# Crystals that contain zirconium: mean nearest-neighbour distance, formation energy and density

For 20 crystals that contain zirconium, the mean nearest-neighbour distance, formation energy and density given below were calculated with PW91 using SIESTA. The mean atomic mass is not a calculated result but follows from the chemical formula.

| crystal | structure | mean atomic mass (u) | mean nearest-neighbour distance (Å) | formation energy (eV/atom) | density (g/cm³) |
|---|---|---|---|---|---|
| ZrHfPtP | P2_1/m | 123.94 | 2.62 | -1.150 | 11.3 |
| ZrHfNiP | P2_1/m | 89.85 | 2.50 | -0.988 | 9.0 |
| ZrHf5C6 | C2/m | 87.98 | 2.33 | -1.038 | 11.5 |
| Ba4ZrHfPb2O12 | I4/mmm | 71.27 | 2.29 | -2.682 | 7.5 |
| Zr2HfN3 | I4/mmm | 67.16 | 2.27 | -2.031 | 9.2 |
| ZrTi2Pb3O9 | Pmm2 | 63.50 | 2.04 | -2.486 | 7.6 |
| ZrS | NiAs type | 61.64 | 2.65 | -1.755 | 5.7 |
| ZrHfMo4N6 | C2/m | 61.46 | 2.15 | -0.901 | 9.2 |
| ZrHfNb4N6 | C2/m | 60.45 | 2.20 | -1.501 | 8.8 |
| Zr3HfTi2N4 | Cm | 60.39 | 2.16 | -1.540 | 7.4 |
| SrZr2PbO6 | P4/mmm | 57.33 | 2.26 | -3.003 | 6.5 |
| ZrTaAlC3 | C2/c | 55.86 | 2.21 | -0.411 | 8.1 |
| ZrRuN2 | R-3m | 55.08 | 2.21 | -1.009 | 8.5 |
| Cs2ZrF6 | P-3m1 | 52.34 | 2.27 | -3.735 | 4.4 |
| Ba2ZrTiO6 | P4mm | 50.97 | 2.16 | -3.365 | 5.9 |
| ZrHfTi4N6 | C2/m | 45.44 | 2.15 | -1.961 | 7.2 |
| Rb2ZrF6 | P-3m1 | 41.79 | 2.23 | -3.707 | 3.9 |
| ZrTi7N4 | Cm | 40.19 | 2.09 | -1.471 | 5.2 |
| ZrSi2GeO8 | C2 | 29.00 | 1.69 | -2.489 | 3.0 |
| ZrAl5C6 | C2/m | 24.85 | 2.14 | 0.271 | 3.9 |

The density broadly follows the mean atomic mass: crystals whose mean atomic mass is higher mostly have a higher density. Although the mean atomic mass of ZrS is higher than that of ZrRuN2 (61.64 u against 55.08 u), its density is lower (5.7 g/cm³ against 8.5 g/cm³). More room per atom, 17.82 Å³ in ZrS against 10.77 Å³ in ZrRuN2, accounts for the lower density of ZrS, despite its heavier atoms. Some of these crystals exist only on paper, and calculations of this kind cannot show whether all of them can be made.